Calculations with PBEsol in VASP 6.6.1 supply the defect formation energy, maximum shift of a host atom and outward shift of the neighbours of the 8 point defects in crystals that contain lithium gathered in the following table.

```
crystal	crystal structure	defect	defect formation energy (eV)	max. shift of a host atom (Å)	mean outward shift of neighbours (Å)
Cs4LiFeBr8	P4/mmm	Cs vacancy, cell of 27 atoms	4.3	0.247	0.1
LiLu4AlSe8	F-43m	Se vacancy (next to 1 Al), cell of 27 atoms	3.6	0.452	-0.4
NaLiPt4	F-43m	Pt-on-Li antisite, cell of 24 atoms	2.7	0.027	0.0
LiAuO	Cmme	O vacancy, cell of 23 atoms	2.4	0.360	-0.2
LiRh	WC type	Li vacancy, cell of 35 atoms	1.5	0.100	0.0
Li3Pb	Fm-3m	Pb vacancy, cell of 31 atoms	1.4	0.208	0.0
LiYZrHf	P3m1	Li vacancy, cell of 35 atoms	1.1	0.158	0.0
KLiAgI3	Pmm2	K-on-Ag antisite, cell of 24 atoms	-1.9	0.622	0.4
```

Across the table, the maximum shift of a host atom is largest for the K-on-Ag antisite in KLiAgI3 (0.622 Å) and smallest for the Pt-on-Li antisite in NaLiPt4 (0.027 Å). Judging from this table, the defect formation energy says little about the maximum shift of a host atom.

Here the defects carry no charge, and their energies assume exchange of atoms with the pure elements.